# Calculated basal-plane Drude plasma energy and lattice parameter a of crystals of the CdI2 type

Using the unnamed code at the r2SCAN level, we obtain the basal-plane Drude plasma energy and lattice parameter a of 20 crystals of the CdI2 type, listed in the table.

```
crystal,basal-plane Drude plasma energy (eV),a (Å)
Sn2O,8.9,3.189
NbRe2,8.4,4.448
NbMo2,7.9,4.500
Ag2Pt,7.7,2.817
NbW2,7.6,4.537
Cu2Ir,7.1,2.639
Ta2Nb,6.8,4.665
Al2Pt,6.3,2.924
CdSi2,6.2,3.730
TiMo2,5.9,4.405
Ag2F,5.6,2.994
Ta2B,5.4,3.163
Hf2C,4.5,3.280
Ta2Si,4.4,3.337
SiTe2,4.2,3.798
Zr2N,3.9,3.289
Zr2C,3.8,3.330
BaSi2,3.7,4.057
SrSi2,3.2,3.974
Nb2C,3.0,3.133
```

The lattice parameter a spans from 2.639 Å for Cu2Ir to 4.665 Å for Ta2Nb. Comparing the lattice parameter a with the basal-plane Drude plasma energy, we see no consistent pattern. The lattice parameter a barely separates Sn2O (3.189 Å) from Nb2C (3.133 Å), while the basal-plane Drude plasma energy does: 8.9 eV against 3.0 eV. The mean lattice parameter a is 4.257 Å among the 5 crystals that contain niobium and 3.395 Å among the others.